**Calculated lattice parameter a and density, crystals of space group P3m1 that contain selenium**

Runs in VASP with rev-vdW-DF2 gave the lattice parameter a and density of the 13 crystals of space group P3m1 that contain selenium listed in the table.

```
crystal      a (Å)  density (g/cm³)
Hf2TiTe2Se4  3.725            7.160
InFeTeSe     4.172            6.152
Re4Te5Se3    3.553            9.429
TiMoTe3Se    3.570            6.732
Nb2Mo2Se7S   3.362            6.370
VMoSe3S      3.271            5.881
Co2SeS       3.522            5.758
TaReTeSe3    3.480            9.020
HfSnSe2S2    3.722            5.967
TiSeS        3.449            4.359
Ge5Se7S3     3.564            5.097
ReMoTe2SeS   3.367            8.256
HfMoSnSe6    3.664            6.760
```

The lattice parameter a was largest for InFeTeSe (4.172 Å) and smallest for VMoSe3S (3.271 Å). Across these crystals, the density showed no clear dependence on the lattice parameter a. The 7 crystals that contain sulfur had a mean lattice parameter a of 3.465 Å. The others had a mean of 3.694 Å. The lattice parameter a of Re4Te5Se3 (3.553 Å) was close to that of TiMoTe3Se (3.570 Å). Their density still differed clearly, at 9.429 g/cm³ against 6.732 g/cm³.